Calculated density and volume per atom of crystals of four elements

The following table holds calculated values. It gives the density and volume per atom for 17 crystals of four elements. The calculations used r2SCAN in VASP. The mean atomic mass is not a result of the calculations. It follows from the formula of each crystal.

| crystal | structure | density (g/cm³) | mean atomic mass (u) | volume per atom (Å³) |
|---|---|---|---|---|
| TiTaSiGe | Pmmn | 8.7 | 82 | 15.7 |
| Ga2InBAs4 | Pm | 5.4 | 71 | 21.7 |
| AlIn2B2Sb5 | C222_1 | 5.5 | 89 | 26.6 |
| La3YTe4O4 | C2 | 6.5 | 90 | 23.0 |
| Al8CoNi4Rh | P2/m | 5.5 | 44 | 13.1 |
| ZrWSn2Se8 | C2/m | 5.9 | 95 | 26.7 |
| GeBi2Te2S2 | Imm2 | 6.3 | 116 | 30.6 |
| Lu2YScO6 | R3 | 6.8 | 58 | 14.3 |
| MgZn6CdO8 | Pm | 5.5 | 41 | 12.4 |
| Ni3PdPt2Si3 | Amm2 | 10.7 | 84 | 13.0 |
| HfTiSnN3 | P3m1 | 8.0 | 65 | 13.5 |
| Sn6Te2SeS3 | C2/m | 5.7 | 95 | 27.7 |
| ZrHf2TiO8 | C2/m | 7.2 | 52 | 12.0 |
| Y4AlGaSb6 | Pm | 5.4 | 99 | 30.3 |
| ZrSn2Pb3O9 | P4/mmm | 8.7 | 73 | 13.9 |
| HfGeSn4N8 | Pm | 6.2 | 60 | 15.9 |
| Ba2LuTaO6 | P4/mmm | 8.1 | 73 | 14.9 |

Among these crystals, the volume per atom is largest for GeBi2Te2S2 (30.6 Å³). It is smallest for ZrHf2TiO8 (12.0 Å³). As a rule, a higher mean atomic mass goes with a larger volume per atom in this table. Compare Ni3PdPt2Si3 with HfGeSn4N8. The mean atomic mass is higher for Ni3PdPt2Si3 (84 u against 60 u). The volume per atom is smaller for Ni3PdPt2Si3 (13.0 Å³ against 15.9 Å³). This runs against the tendency. The 3 crystals that contain tellurium have a mean volume per atom of 27.1 Å³. The remaining crystals have a mean of 17.4 Å³.